### Lattice parameter a and density across crystals of space group Pmn2_1 that contain silicon

Here are 11 crystals of space group Pmn2_1 that contain silicon with their lattice parameter a and density. These values come from PBEsol calculations run in Quantum ESPRESSO.

\begin{tabular}{lrr}
\hline
crystal & a (Å) & density (g/cm³) \\
\hline
ZrTiSi2 & 3.698 & 5.1 \\
SnSiO4 & 2.962 & 5.9 \\
ZrNiSi2 & 3.845 & 6.1 \\
ZrSiSnC & 3.214 & 6.2 \\
NiPdSi2 & 3.388 & 6.9 \\
Ni2SiGe & 3.392 & 7.3 \\
NiIrSi2 & 3.443 & 9.7 \\
Pd4SiGe & 3.673 & 10.1 \\
PdIrSi2 & 3.490 & 10.3 \\
Hf2GaSi & 3.722 & 10.8 \\
PtIrSi2 & 3.536 & 12.8 \\
\hline
\end{tabular}

Lattice parameter a and density don't seem to be connected in any obvious way here. A clean example is NiIrSi2 3.443 Å, PdIrSi2 3.490 Å, PtIrSi2 3.536 Å: one element runs down its group and the lattice parameter a increases steadily.

Although ZrTiSi2 and Pd4SiGe nearly match in lattice parameter a (3.698 Å, 3.673 Å), their density values of 5.1 g/cm³ and 10.1 g/cm³ are clearly apart. The largest lattice parameter a in the table belongs to ZrNiSi2 (3.845 Å). The smallest belongs to SnSiO4 (2.962 Å).